### Calculated electron affinity, band gap and ionisation energy of films that contain phosphorus

The table lists electron affinity, band gap and ionisation energy for 6 films that contain phosphorus. All values were calculated with BLYP in VASP. All structures had first been relaxed using PBEsol.

\begin{tabular}{lrrrrr}
\hline
crystal & crystal structure & film & electron affinity (eV) & band gap (eV) & ionisation energy (eV) \\
\hline
In2AsP(11-20) & P3m1 & 8.4 Å & 3.73 & 1.247 & 5.0 \\
AlP(10-10) & wurtzite & 6.7 Å & 3.58 & 1.926 & 5.5 \\
Al2AsP(110) & – & 8 Å, P at the surface & 3.95 & 1.367 & 5.3 \\
SiGeP2(010) & Cm & 3.5 Å & 4.15 & 0.603 & 4.8 \\
Al2GaIn2P5(11-20) & R3m & 8.0 Å & 3.78 & 1.448 & 5.2 \\
BeSnP2(110) & I-42d & 9.5 Å & 4.46 & 0.565 & 5.0 \\
\hline
\end{tabular}

AlP(10-10) has the largest band gap in the table, at 1.926 eV. BeSnP2(110) has the smallest, at 0.565 eV. Crystals with a higher ionisation energy mostly have a larger band gap as well. An exception: Al2AsP(110) has a higher ionisation energy than Al2GaIn2P5(11-20) (5.3 eV against 5.2 eV), yet its band gap of 1.367 eV is smaller than the 1.448 eV of Al2GaIn2P5(11-20). Of the crystals listed, 3 contain aluminium. Their mean band gap is 1.580 eV, against 0.805 eV for the others.